Worked example: mean nearest-neighbour distance and band gap of single layers

Using SCAN as implemented in GPAW 26.7.0, the mean nearest-neighbour distance and band gap were calculated for 11 single layers. The results are shown below.

```
crystal,mean nearest-neighbour distance (Å),band gap (eV)
ReSeS,2.4223,0.000
NbSe2,2.5979,0.000
Nb2MoS6,2.4301,0.000
SnBiSbSe4,2.8883,0.666
WAsBr,2.5716,1.033
HgSnSe2,2.6020,1.622
MoSeS,2.4457,1.643
CdSnSe2,2.6218,1.681
InTe,2.7955,1.869
CuI,2.5688,2.514
Ga2SeS,2.4021,2.626
```

Comparing the band gap and the mean nearest-neighbour distance column, we find no clear trend between them.